We calculated the change in volume per atom and distance to the site's neighbours of 14 point defects in crystals that contain sulfur with PET-OMat-S+D3(BJ), using UPET 0.3.1. The table collects the results.

| crystal | crystal structure | defect | change in volume (%) | mean distance to neighbours (Å) |
|---|---|---|---|---|
| Sc2SO2 | P6_3/mmc | 25% Ti | −2.67 | 2.076 |
| Al2CS | R3m | P-doped, −3.6% biaxial strain in the (0001) plane, cell of 28 atoms | 1.12 | 2.263 |
| CdS | wurtzite | Zn-doped, cell of 36 atoms | −1.40 | 2.364 |
| ZrTiS4 | P-3m1 | V-doped, cell of 24 atoms | −1.43 | 2.396 |
| MgZn2CdS4 | P3m1 | 6.25% P | 0.26 | 2.406 |
| MoS2 | P6_3/mmc | Cl-doped, +1.5% biaxial strain in the (0001) plane, cell of 24 atoms | 0.21 | 2.483 |
| W2Se3S | Cm | 25% Nb | 0.46 | 2.553 |
| PtSnSe2S2 | P3m1 | Ga-doped, cell of 24 atoms | −2.54 | 2.556 |
| HfSnS4 | P-3m1 | 25% Sb | 1.32 | 2.602 |
| Al2SeS | P3m1 | Br-doped, cell of 48 atoms | 0.60 | 2.624 |
| MgAl2Se2S2 | R-3m | 12.5% I, −2.4% biaxial strain in the (0001) plane | 1.52 | 2.781 |
| Cd2HgSeS2 | P3m1 | Cl-doped, cell of 24 atoms | 0.66 | 2.784 |
| CdHgSeS | Pmm2 | Bi-doped, cell of 32 atoms | 2.51 | 2.813 |
| Cd5Te2Se2S | R3m | 20% In | 2.60 | 2.866 |

Crystals with a larger change in volume per atom mostly have a larger distance to the site's neighbours too. Compare P-doped Al2CS and Ga-doped PtSnSe2S2. The change in volume per atom of P-doped Al2CS is larger, 1.12 % against −2.54 %, but its distance to the site's neighbours is smaller: 2.263 Å against 2.556 Å. The change in volume per atom ranges from −2.67 % for Sc2SO2 with 25% Ti up to 2.60 % for Cd5Te2Se2S with 20% In.